# Computed lattice parameter b, lattice parameter c and formation energy for crystals of space group Pm that contain fluorine

This table covers 7 crystals of space group Pm that contain fluorine. For each it gives lattice parameter b, lattice parameter c and formation energy, as calculated with PBE using Quantum ESPRESSO 7.5.

```
crystal,b (Å),c (Å),formation energy (eV/atom)
MgPd3N3F3,3.078,7.6552,-0.36
MgPt3N3F3,3.022,7.6763,-0.45
MgPd2PtN3F3,3.082,7.6273,-0.46
MgPdPt2N3F3,3.070,7.6278,-0.48
La2Y2N3F3,3.734,7.1403,-2.45
LaLuY2N3F3,3.640,7.0603,-2.50
SrCaHf2O4F4,3.754,6.7880,-3.55
```

- A larger lattice parameter c goes with a higher formation energy in most cases here.
- One exception is MgPt3N3F3 against MgPd3N3F3. MgPt3N3F3 has the larger lattice parameter c (7.6763 Å against 7.6552 Å), but its formation energy is lower: -0.45 eV/atom against -0.36 eV/atom.
- Averaged over the 4 crystals that contain magnesium, the formation energy is -0.44 eV/atom. For the others it is -2.83 eV/atom.